**Table: formation energy, density and Fermi velocity of crystals that contain silver**

The 10 crystals that contain silver in the following table were each treated with r2SCAN in the unnamed plane-wave code, and the table shows the calculated formation energy, density and Fermi velocity.

```
crystal,formation energy (eV/atom),density (g/cm³),mean Fermi velocity (×10⁵ m/s)
AlCuAg (I4mm),-0.0923,7.7,11.454
AlCoAg (I4mm),0.0219,7.9,4.753
InAgSn (R3m),0.1318,8.1,10.617
InAgSn (Amm2),0.0583,8.2,11.584
InNiAg (I4mm),0.0514,9.7,6.973
NiAg (P4/mmm),0.3465,10.0,3.353
AgMo3 (P4/mmm),0.4709,10.2,3.565
AgMo3 (P2/m),0.4046,10.3,4.014
AgMo (CsCl type),1.0484,10.3,4.191
TaNbAg2 (P4/mmm),0.3517,11.7,5.015
```

Crystals with a higher formation energy tend to have a higher density as well, although the trend is not perfect. Compare InAgSn (R3m) with InNiAg: InAgSn (R3m) has the higher formation energy (0.1318 eV/atom against 0.0514 eV/atom) but the lower density (8.1 g/cm³ against 9.7 g/cm³). The 3 crystals that contain molybdenum have a mean density of 10.3 g/cm³, compared with 9.0 g/cm³ for the others.